## Lattice parameter c, density and volume per atom, calculated for crystals of space group P-6 that contain selenium

For each of 10 crystals of space group P-6 that contain selenium, the table gives the lattice parameter c, density and volume per atom as calculated with PBE in CP2K.

\begin{tabular}{lrrr}
\hline
crystal & c (Å) & density (g/cm³) & volume per atom (Å³) \\
\hline
BaHgPbSe3 & 5.12 & 5.013 & 43.171 \\
SrHgPbSe3 & 4.80 & 5.100 & 39.738 \\
CdW6SiSe6 & 4.60 & 10.012 & 20.345 \\
ZnW6SiSe6 & 4.59 & 10.028 & 19.757 \\
CdW6SnSe6 & 4.54 & 9.647 & 22.229 \\
CdW6PbSe6 & 4.51 & 9.724 & 23.133 \\
CaHgPbSe3 & 4.50 & 5.181 & 36.578 \\
LiY3TeSeS3 & 4.32 & 2.890 & 36.798 \\
CdHgPbSe3 & 3.69 & 7.317 & 28.637 \\
MgHgPbSe3 & 3.64 & 6.641 & 27.880 \\
\hline
\end{tabular}

No clear link between the lattice parameter c and the volume per atom appears in these data. With lattice parameter c values of 4.51 Å and 4.50 Å, CdW6PbSe6 and CaHgPbSe3 are nearly matched, while their volume per atom values of 23.133 Å³ and 36.578 Å³ are not.

BaHgPbSe3 has the largest lattice parameter c (5.12 Å), while MgHgPbSe3 has the smallest lattice parameter c (3.64 Å). Down one group of the periodic table, the lattice parameter c increases step by step: MgHgPbSe3 3.64 Å, CaHgPbSe3 4.50 Å, SrHgPbSe3 4.80 Å, BaHgPbSe3 5.12 Å.